The chgnet package calculations with CHGNet 0.3.0 provided the mean nearest-neighbour distance and density of the 13 crystals of space group I-4 that contain oxygen in the table.

<table>
<tr><th>crystal</th><th>mean nearest-neighbour distance (Å)</th><th>density (g/cm³)</th></tr>
<tr><td>KLaZrSnO6</td><td>2.202</td><td>5.72</td></tr>
<tr><td>SrCaScVO6</td><td>2.049</td><td>4.34</td></tr>
<tr><td>Lu2VBiO8</td><td>1.972</td><td>8.23</td></tr>
<tr><td>Zr2NbAlO8</td><td>1.916</td><td>5.37</td></tr>
<tr><td>InAgMo2O8</td><td>1.911</td><td>5.75</td></tr>
<tr><td>CrAgMoBiO8</td><td>1.868</td><td>6.06</td></tr>
<tr><td>Gd2MoSiO8</td><td>1.849</td><td>6.32</td></tr>
<tr><td>Zr2SiGeO8</td><td>1.804</td><td>5.41</td></tr>
<tr><td>ScAsO4</td><td>1.753</td><td>2.31</td></tr>
<tr><td>AlAsO4</td><td>1.715</td><td>2.71</td></tr>
<tr><td>BeTeO4</td><td>1.675</td><td>3.67</td></tr>
<tr><td>SiGeO4</td><td>1.656</td><td>2.87</td></tr>
<tr><td>SiO2</td><td>1.623</td><td>2.01</td></tr>
</table>

A higher density tends to accompany a larger mean nearest-neighbour distance, though not in every case. Although Gd2MoSiO8 has a higher density than SrCaScVO6 (6.32 g/cm³ and 4.34 g/cm³), its mean nearest-neighbour distance of 1.849 Å is smaller than the 2.049 Å of SrCaScVO6. The largest and smallest values of the mean nearest-neighbour distance are those of KLaZrSnO6 (2.202 Å) and SiO2 (1.623 Å).